Poisson's ratio, Young's modulus and Debye temperature for a set of crystals that contain strontium

Using VASP 6.6.1 and PBE, we calculated the Poisson's ratio, Young's modulus and Debye temperature of 11 crystals that contain strontium, and the table that follows lists them for each crystal.

\begin{tabular}{lrrr}
\hline
crystal & Poisson's ratio & Young's modulus (GPa) & elastic Debye temperature (K) \\
\hline
Sr2ScNbO6 (P4/mmm) & 0.260 & 213 & 571.10 \\
SrCaSn2O6 (Fm-3m) & 0.253 & 214 & 540.27 \\
BaSrHfTiO6 (Pmmm) & 0.243 & 251 & 537.14 \\
SrCa2F6 (I4/mmm) & 0.296 & 90 & 426.62 \\
SrMgC2O6 (Pmc2\_1) & 0.334 & 64 & 398.42 \\
Sr3PbF8 (Pm-3m) & 0.307 & 76 & 310.66 \\
Sr6BiAsN2 (Fm-3m) & 0.173 & 89 & 298.21 \\
Sr4As2O (I4/mmm) & 0.220 & 78 & 293.99 \\
Sr4Se3S (Pm-3m) & 0.230 & 70 & 273.52 \\
BaSr3Cl4F4 (I4mm) & 0.302 & 54 & 272.20 \\
Sr5Ca3 (I4/mmm) & 0.291 & 17 & 150.59 \\
\hline
\end{tabular}

There is a general tendency in the table for the Debye temperature to increase as the Young's modulus increases. Contrary to this tendency, Sr4As2O has a higher Young's modulus than SrMgC2O6 (78 GPa against 64 GPa), while its Debye temperature is lower (293.99 K against 398.42 K). The Young's modulus ranges from 17 GPa for Sr5Ca3 up to 251 GPa for BaSrHfTiO6.